The following table gives density of states near the Fermi level and outward shift of the neighbours for 9 niobium vacancies. The values were obtained with PBE, as implemented in the unnamed plane-wave code.

| crystal | crystal structure | defect | DOS within 0.4 eV of the Fermi level (states/eV per atom) | mean outward shift of neighbours (Å) |
|---|---|---|---|---|
| Hf3NbC4 | R-3m | Nb vacancy, cell of 31 atoms | 0.26 | 0.076 |
| Ta3Nb2VN6 | P3 | Nb vacancy (3-fold site), cell of 35 atoms | 0.25 | 0.030 |
| Nb3WSi8 | Immm | Nb vacancy (site 2 of 2), cell of 35 atoms | 0.41 | −0.041 |
| TaNbMoSi6 | P2 | Nb vacancy, cell of 35 atoms | 0.31 | −0.089 |
| Nb6AlSiC4 | P-6m2 | Nb vacancy (site 1 of 3), cell of 47 atoms | 0.39 | 0.003 |
| NbMo | Cmmm | Nb vacancy, cell of 31 atoms | 0.78 | −0.062 |
| ScNbC2 | R-3m | Nb vacancy, −0.5% biaxial strain in the (0001) plane, cell of 27 atoms | 0.36 | 0.110 |
| Nb2CN | Pmm2 | Nb vacancy (next to 2 C and 4 N), cell of 31 atoms | 0.50 | 0.156 |
| Hf2Nb3WN6 | P3m1 | Nb vacancy (site 2 of 3), cell of 47 atoms | 0.36 | 0.064 |

For these crystals, the density of states near the Fermi level and the outward shift of the neighbours appear unrelated. The largest outward shift of the neighbours belongs to the Nb vacancy in Nb2CN (0.156 Å). The smallest belongs to the Nb vacancy in TaNbMoSi6 (−0.089 Å). The mean outward shift of the neighbours is 0.086 Å for the 4 crystals that contain carbon and −0.020 Å for all others.